In this table you will find 8 crystals of space group Cmm2 that contain selenium. I computed their lattice parameter b and lattice parameter a with r2SCAN, running VASP. The mean atomic mass in the table is not a result of the calculations. It follows directly from the formula.

| crystal | mean atomic mass (u) | b (Å) | a (Å) |
|---|---|---|---|
| HfTiV2Se8 | 80.0 | 8.6574 | 8.63 |
| Ti2VWSe8 | 80.2 | 8.7130 | 8.61 |
| NbCu3Se2S2 | 63.2 | 8.0087 | 7.76 |
| TiVW2Se8 | 91.5 | 8.7197 | 8.67 |
| Hf2TiNbSe8 | 94.1 | 8.9827 | 8.91 |
| NiCu3Se2S2 | 58.9 | 7.7770 | 7.43 |
| VCu3Se2S2 | 58.0 | 7.8889 | 7.62 |
| TaCu3Se2S2 | 74.2 | 8.0237 | 7.77 |

Where the lattice parameter b is larger, the lattice parameter a is mostly larger as well. I would point to Ti2VWSe8 and HfTiV2Se8 as a case that goes against this. Although Ti2VWSe8 has the larger lattice parameter b (8.7130 Å, compared with 8.6574 Å), its lattice parameter a (8.61 Å) is smaller than that of HfTiV2Se8 (8.63 Å). At one end of the range in lattice parameter a stands Hf2TiNbSe8 with 8.91 Å, at the other NiCu3Se2S2 with 7.43 Å.